Static permittivity, minimum optical phonon frequency and effective hole mass of crystals of four elements

All the values in the table below come from calculations, not measurements: r2SCAN in the unnamed code was used to work out the static permittivity, minimum optical phonon frequency and effective hole mass of 8 crystals of four elements.

| crystal | structure | static relative permittivity | min. optical phonon at Γ (cm⁻¹) | hole mass (mₑ) |
|---|---|---|---|---|
| Cs2YAgF6 | Fm-3m | 10.28 | 41.09 | 2.65 |
| ZnIn2SnO6 | R3 | 13.31 | 113.33 | 2.04 |
| TaNbBi2O8 | P2 | 55.05 | 55.19 | 0.86 |
| BeAg2SnS4 | I-4 | 9.53 | 36.05 | 0.64 |
| Al2GaInN4 | Pm | 9.53 | 120.52 | 0.61 |
| Be2InCuS4 | I-42m | 8.98 | 109.57 | 0.61 |
| Zn4CdSe2S3 | R3m | 9.11 | 33.74 | 0.42 |
| BeCdSeS | Pmm2 | 9.31 | 85.52 | 0.40 |

Of the crystals in the table, Cs2YAgF6 has the largest effective hole mass, at 2.65 mₑ, and BeCdSeS has the smallest, at 0.40 mₑ. In most cases, a crystal whose effective hole mass is larger also has a higher static permittivity. Not every pair follows this. The static permittivity of Cs2YAgF6 (10.28) is lower than that of TaNbBi2O8 (55.05), even though Cs2YAgF6 has a larger effective hole mass, 2.65 mₑ against 0.86 mₑ. Among the crystals in the table, 4 contain sulfur. Their mean effective hole mass is 0.52 mₑ, whereas the mean for the others is 1.54 mₑ.